**Calculated minimum optical phonon frequency and static permittivity of crystals of space group Pbca that contain oxygen**

This entry collects minimum optical phonon frequency and static permittivity for 6 crystals of space group Pbca that contain oxygen. The values come from r2SCAN calculations carried out in the unnamed code. The mean atomic mass is not a calculated result but follows directly from the formula.

```
crystal,mean atomic mass (u),min. optical phonon at Γ (cm⁻¹),static relative permittivity
SiO2,20,214,10
TiO2,27,123,62
GeO2,35,131,12
ZrO2,41,99,22
SnO2,50,91,10
HfO2,70,79,18
```

On the whole, the mean atomic mass tends to be lower where the minimum optical phonon frequency is higher. GeO2 does not follow this pattern: its minimum optical phonon frequency is higher than that of TiO2 (131 cm⁻¹ against 123 cm⁻¹), yet its mean atomic mass is higher (35 u against 27 u). Of the crystals listed, SiO2 has the highest minimum optical phonon frequency (214 cm⁻¹) and HfO2 the lowest (79 cm⁻¹).